### Crystals of space group P4/nmm: mean nearest-neighbour distance and formation energy

The table lists mean nearest-neighbour distance and formation energy for 12 crystals of space group P4/nmm. All values were calculated with PET-OMat-S in UPET.

| crystal | mean nearest-neighbour distance (Å) | formation energy (eV/atom) |
|---|---|---|
| Co2Sb | 2.53 | 0.0742 |
| FeRu | 2.53 | 0.1070 |
| HfBrCl | 2.79 | -0.7582 |
| LaMgBN | 1.96 | -0.7150 |
| NaHgSb | 3.09 | -0.1703 |
| CoNiPd4 | 2.61 | -0.0042 |
| SrPd2As2 | 2.72 | -0.7711 |
| Na2NdBiSb | 3.03 | -0.3395 |
| AlAg | 2.73 | -0.0633 |
| AgMo | 2.70 | 0.4093 |
| ZrTl | 3.04 | 0.0704 |
| MgGaN | 1.96 | -0.4740 |

Here the mean nearest-neighbour distance of a crystal does not help to predict its formation energy. The highest formation energy belongs to AgMo (0.4093 eV/atom), and the lowest formation energy to SrPd2As2 (-0.7711 eV/atom). The mean nearest-neighbour distance of SrPd2As2 is 2.72 Å, that of AlAg is 2.73 Å, nearly the same. The formation energy is -0.7711 eV/atom for SrPd2As2 but -0.0633 eV/atom for AlAg.